Calculations with r2SCAN+D3(BJ) in VASP give the minimum direct gap, mean nearest-neighbour distance and effective hole mass shown here. The set holds 17 crystals that contain selenium. The mean atomic mass is not a calculated result. It follows from the formula.

```json
[
  {"crystal": "ScSbSe3", "structure": "R3m", "minimum direct gap (eV)": 1.12, "mean atomic mass (u)": 81, "mean nearest-neighbour distance (Å)": 2.7153, "hole mass (mₑ)": 0.69},
  {"crystal": "HgPbSe2", "structure": "R3m", "minimum direct gap (eV)": 0.87, "mean atomic mass (u)": 141, "mean nearest-neighbour distance (Å)": 2.7073, "hole mass (mₑ)": 1.05},
  {"crystal": "In2TeSe", "structure": "Pmn2_1", "minimum direct gap (eV)": 0.73, "mean atomic mass (u)": 109, "mean nearest-neighbour distance (Å)": 2.7007, "hole mass (mₑ)": 0.20},
  {"crystal": "ZrHfSe4", "structure": "C2/m", "minimum direct gap (eV)": 0.69, "mean atomic mass (u)": 98, "mean nearest-neighbour distance (Å)": 2.6669, "hole mass (mₑ)": 0.32},
  {"crystal": "ZrPtSn2Se8", "structure": "P2/m", "minimum direct gap (eV)": 0.63, "mean atomic mass (u)": 96, "mean nearest-neighbour distance (Å)": 2.6002, "hole mass (mₑ)": 0.50},
  {"crystal": "In4Se3S", "structure": "C2/m", "minimum direct gap (eV)": 0.97, "mean atomic mass (u)": 91, "mean nearest-neighbour distance (Å)": 2.5996, "hole mass (mₑ)": 0.26},
  {"crystal": "In2SeS", "structure": "P3m1", "minimum direct gap (eV)": 1.03, "mean atomic mass (u)": 85, "mean nearest-neighbour distance (Å)": 2.5829, "hole mass (mₑ)": 0.29},
  {"crystal": "In2SeS", "structure": "P-3m1", "minimum direct gap (eV)": 1.06, "mean atomic mass (u)": 85, "mean nearest-neighbour distance (Å)": 2.5827, "hole mass (mₑ)": 0.29},
  {"crystal": "MoSe2", "structure": "R3m", "minimum direct gap (eV)": 1.56, "mean atomic mass (u)": 85, "mean nearest-neighbour distance (Å)": 2.5264, "hole mass (mₑ)": 0.90},
  {"crystal": "ZnHgSe2", "structure": "P-4m2", "minimum direct gap (eV)": 0.39, "mean atomic mass (u)": 106, "mean nearest-neighbour distance (Å)": 2.5061, "hole mass (mₑ)": 0.10},
  {"crystal": "Ga3InSe4", "structure": "P3m1", "minimum direct gap (eV)": 1.12, "mean atomic mass (u)": 80, "mean nearest-neighbour distance (Å)": 2.4960, "hole mass (mₑ)": 0.29},
  {"crystal": "Ga3In3Se4S2", "structure": "Cm", "minimum direct gap (eV)": 1.17, "mean atomic mass (u)": 78, "mean nearest-neighbour distance (Å)": 2.4721, "hole mass (mₑ)": 0.34},
  {"crystal": "AlSe", "structure": "P-6m2", "minimum direct gap (eV)": 2.70, "mean atomic mass (u)": 53, "mean nearest-neighbour distance (Å)": 2.4417, "hole mass (mₑ)": 0.50},
  {"crystal": "W2SeS3", "structure": "Pm", "minimum direct gap (eV)": 1.76, "mean atomic mass (u)": 90, "mean nearest-neighbour distance (Å)": 2.4232, "hole mass (mₑ)": 0.69},
  {"crystal": "WMo3Se2S6", "structure": "Cm", "minimum direct gap (eV)": 1.57, "mean atomic mass (u)": 68, "mean nearest-neighbour distance (Å)": 2.4207, "hole mass (mₑ)": 0.77},
  {"crystal": "Mo2SeS3", "structure": "P2_1/m", "minimum direct gap (eV)": 1.55, "mean atomic mass (u)": 61, "mean nearest-neighbour distance (Å)": 2.4193, "hole mass (mₑ)": 0.80},
  {"crystal": "Al2SeS", "structure": "P3m1", "minimum direct gap (eV)": 2.71, "mean atomic mass (u)": 41, "mean nearest-neighbour distance (Å)": 2.3725, "hole mass (mₑ)": 0.60}
]
```

Minimum direct gap spans from 0.39 eV for ZnHgSe2 to 2.71 eV for Al2SeS. So Al2SeS has the largest minimum direct gap and ZnHgSe2 the smallest minimum direct gap. As a rule, a higher mean atomic mass goes with a smaller minimum direct gap. Some crystals may not follow it. W2SeS3 goes against this. Its mean atomic mass is higher than that of Ga3InSe4, 90 u against 80 u. Yet its minimum direct gap is larger: 1.76 eV against 1.12 eV.